Volume per atom and formation energy of crystals that contain aluminium

Consider the 13 crystals that contain aluminium in the table below, whose volume per atom and formation energy have been obtained from PET-MAD-S 1.6+D3(BJ) calculations run in UPET 0.3.1.

| crystal | structure | volume per atom (Å³) | formation energy (eV/atom) |
|---|---|---|---|
| ScAlInN3 | I4mm | 10.7 | -1.14 |
| YAlN2 | P4/mmm | 11.9 | -1.31 |
| Al2GaAs2P | Imm2 | 21.7 | -0.57 |
| InAlN2 | Cm | 12.7 | -0.86 |
| Al4GaSb5 | R3m | 29.0 | -0.22 |
| AlGaSe3 | R3c | 20.7 | -0.71 |
| Sc3Al4GaN8 | R-3m | 9.4 | -1.63 |
| AlPS4 | P222 | 25.4 | -0.75 |
| AlB7As8 | Imm2 | 19.4 | 0.37 |
| InAlSb2 | F-43m | 31.6 | -0.20 |
| AlInP2 | R3m | 22.7 | -0.51 |
| Al2GaIn9Te3Se9 | P31m | 29.4 | -0.60 |
| AlN | wurtzite | 10.3 | -1.69 |

The volume per atom ranges from 9.4 Å³ for Sc3Al4GaN8 up to 31.6 Å³ for InAlSb2. The volume per atom and the formation energy tend to rise together: where the volume per atom is larger, the formation energy is usually higher too. Al2GaIn9Te3Se9 and AlB7As8 go against this tendency. Al2GaIn9Te3Se9 has the larger volume per atom (29.4 Å³ against 19.4 Å³), yet its formation energy is lower: -0.60 eV/atom against 0.37 eV/atom. Taking the 5 crystals that contain nitrogen as one group, we find a mean volume per atom of 11.0 Å³, and for all other crystals 25.0 Å³.